Data: density and lattice parameter a of 8 crystals of space group Pm-3m, each value calculated in the unnamed code with RPBE.

```
crystal,density (g/cm³),a (Å)
Li8S3O,1.64,5.5364
Mg3GaP,2.40,4.9344
Li8Se3O,2.66,5.7726
Mg3GaC,2.90,4.4570
Mg3GaN,3.17,4.3441
Li8Te3O,3.21,6.1686
Ni3RuSi8,4.94,5.5254
NiRu3Si8,5.43,5.6404
```

No clear connection between the lattice parameter a and the density can be seen here. Highest value of lattice parameter a: Li8Te3O, 6.1686 Å. Lowest value: Mg3GaN, 4.3441 Å. Series with one element going down a group: Li8S3O 5.5364 Å, Li8Se3O 5.7726 Å, Li8Te3O 6.1686 Å. The lattice parameter a rises throughout. RPBE usually gives volumes slightly larger than measured ones, and so densities slightly too low.